The table below lists the band gap, mean nearest-neighbour distance and electron affinity of 8 films that contain silicon. All values were calculated with PBEsol in VASP.

\begin{tabular}{lrrrrr}
\hline
crystal & crystal structure & film & band gap (eV) & mean nearest-neighbour distance (Å) & electron affinity (eV) \\
\hline
CaLi4MgSi2(11-20) & R3m & 11.2 Å & 0.209 & 2.6148 & 3.4 \\
AlSiP3(001) & Pnma & 12.1 Å & 0.421 & 2.2446 & 4.7 \\
Si2GeSnC2(010) & Cm & 6.9 Å & 0.234 & 1.9675 & 4.6 \\
Mg2Si2SO5(100) & – & 12 Å, S at the surface & 2.433 & 1.7530 & 3.4 \\
Si15P2N18(0001) & – & 7 Å, P at the surface & 1.454 & 1.7133 & 4.4 \\
Si2N2O(010) & Cmc2\_1 & 11.0 Å & 3.115 & 1.6548 & 3.5 \\
SiO2(110) & I-42d & 7.1 Å & 3.596 & 1.5851 & 4.5 \\
SiN2(001) & Pa-3 & 4.4 Å & 2.898 & 1.5821 & 2.8 \\
\hline
\end{tabular}

In most cases, a larger mean nearest-neighbour distance goes together with a smaller band gap. The trend does not hold for AlSiP3(001) and Si2GeSnC2(010). Although AlSiP3(001) has the larger mean nearest-neighbour distance of the two (2.2446 Å against 1.9675 Å), its band gap is larger than that of Si2GeSnC2(010) (0.421 eV against 0.234 eV).

Among the crystals in the table, SiO2(110) has the largest band gap (3.596 eV) and CaLi4MgSi2(11-20) has the smallest band gap (0.209 eV). Averaged over the 3 crystals that contain oxygen, the band gap is 3.048 eV. For the others, the mean is 1.043 eV.